The table below gives the change in volume per atom and distance to the site's neighbours of 7 fluorine-doped crystals, as calculated with PET-OMat-S in UPET.

```
crystal   crystal structure                                                            defect  change in volume (%)  mean distance to neighbours (Å)
Zn2Ni3O8             P6_3mc                                         F-doped, cell of 26 atoms                   2.2                             2.05
ZnO                P4_2/mnm  F-doped, +3% biaxial strain in the (001) plane, cell of 32 atoms                   1.0                             2.23
Y3ScO6                 P3m1                                         F-doped, cell of 30 atoms                   0.2                             2.35
Zr2HfN3               P-3m1                                         F-doped, cell of 24 atoms                   1.5                             2.45
GeO2               P4_2/mnm  F-doped, −2% biaxial strain in the (001) plane, cell of 24 atoms                   1.3                             2.05
K2TiCuS4              P-6m2                                         F-doped, cell of 32 atoms                   1.6                             3.16
NbC               rock salt                                         F-doped, cell of 32 atoms                   1.6                             2.48
```

The change in volume per atom ranges from 0.2 % for F-doped Y3ScO6 to 2.2 % for F-doped Zn2Ni3O8. No clear relation between the distance to the site's neighbours and the change in volume per atom can be seen in this table.